Films with (110) faces: minimum direct gap, ionisation energy and electron affinity

The minimum direct gap, ionisation energy and electron affinity given here for 6 films with (110) faces are computed values. They come from HSEsol calculations carried out with VASP. The geometries used here come from an earlier relaxation with PBEsol.

| crystal | crystal structure | film | minimum direct gap (eV) | ionisation energy (eV) | electron affinity (eV) |
|---|---|---|---|---|---|
| LaTaO4(110) | C2/m | 7.7 Å | 5.7 | 7.26 | 1.6 |
| TiO2(110) | I4_1/amd | 6.7 Å | 3.7 | 7.57 | 3.9 |
| SiS2(110) | I-42d | 7.8 Å | 3.3 | 7.48 | 4.2 |
| SiGe(110) | zinc blende | 9.8 Å, H-capped | 1.7 | 4.95 | 3.3 |
| In3As2P(110) | C222_1 | 11.4 Å | 1.6 | 5.35 | 3.8 |
| HgTe(110) | zinc blende | 14.0 Å | 0.8 | 5.30 | 4.5 |

Sorting by ionisation energy roughly sorts the crystals by minimum direct gap as well. Where the ionisation energy is higher, the minimum direct gap is usually larger. The trend does not hold for TiO2(110) and LaTaO4(110). TiO2(110) has a higher ionisation energy than LaTaO4(110) (7.57 eV and 7.26 eV). Its minimum direct gap of 3.7 eV is still smaller than the 5.7 eV of LaTaO4(110). The ionisation energy of TiO2(110) is the highest in this set, at 7.57 eV. At the other end, SiGe(110) has an ionisation energy of 4.95 eV.